### Minimum direct gaps across a set of crystals of two elements

Using GPAW with PBEsol, the minimum direct gaps were calculated for 12 crystals of two elements. The table below shows what came out. The atomic positions and cell shapes come from an earlier relaxation with PBE. Unlike the other columns, the mean atomic mass needs no calculation of this kind. We can work it out from the formula alone.

\begin{tabular}{lrrr}
\hline
crystal & structure & mean atomic mass (u) & minimum direct gap (eV) \\
\hline
SiO2 & P6\_3/mmc & 20.0 & 6.29 \\
MgF2 & rutile & 20.8 & 6.71 \\
SnF2 & P4\_12\_12 & 52.2 & 3.74 \\
GeO2 & P3\_221 & 34.9 & 3.26 \\
Si3Ge & Pmma & 39.2 & 0.56 \\
Ba2S3 & I4\_1md & 74.2 & 1.50 \\
PtS & P4\_2/mmc & 113.6 & 0.17 \\
ZrO2 & rutile & 41.1 & 3.50 \\
RuP4 & P-1 & 45.0 & 1.24 \\
MgS & rock salt & 28.2 & 3.51 \\
WSe3 & P4/ncc & 105.2 & 0.61 \\
BeH2 & P3\_121 & 3.7 & 7.57 \\
\hline
\end{tabular}

Of all the crystals in the table, BeH2 has the largest minimum direct gap, at 7.57 eV, and PtS has the smallest minimum direct gap, at 0.17 eV. In this table, a larger minimum direct gap mostly comes with a lower mean atomic mass. We should read this as a tendency, since not every pair of crystals follows it. One exception is given by SnF2 and GeO2, with values of minimum direct gap of 3.74 eV and 3.26 eV and values of mean atomic mass of 52.2 u and 34.9 u. Here the crystal with the larger minimum direct gap, SnF2, has the higher mean atomic mass.